Crystals of space group P3m1: band gaps

Listed: 11 crystals of space group P3m1, with their band gaps from AM05 calculations in Elk 10.4.9. The geometries used here come from a relaxation with PBE. The mean atomic mass is not a calculated result. It follows from the formula.

| crystal | mean atomic mass (u) | band gap (eV) |
|---|---|---|
| SiGe2Pb3 | 132.49 | 0.00 |
| AlInP2 | 50.94 | 1.45 |
| ZnHgS2 | 82.52 | 0.36 |
| AlGa2As3 | 65.20 | 0.50 |
| AlIn2As3 | 80.23 | 0.00 |
| AlSb2As3 | 82.54 | 0.00 |
| YScGaN3 | 40.93 | 0.77 |
| SiGe2Sn3 | 88.25 | 0.00 |
| MnHgS2 | 79.91 | 0.00 |
| YScAlN3 | 33.81 | 0.28 |
| YScInN3 | 48.45 | 1.13 |

- The band gap rises step by step along YScAlN3 0.28 eV, YScGaN3 0.77 eV, YScInN3 1.13 eV, where one element is replaced by the next in its group.
- The mean atomic mass tends to be lower where the band gap is larger.
- This does not hold for AlInP2 and YScAlN3. The band gap of AlInP2, 1.45 eV, exceeds the 0.28 eV of YScAlN3, but the mean atomic mass of AlInP2 is higher: 50.94 u against 33.81 u.
- For the 3 crystals that contain indium, the band gap averages 0.86 eV. For the remaining crystals it averages 0.24 eV.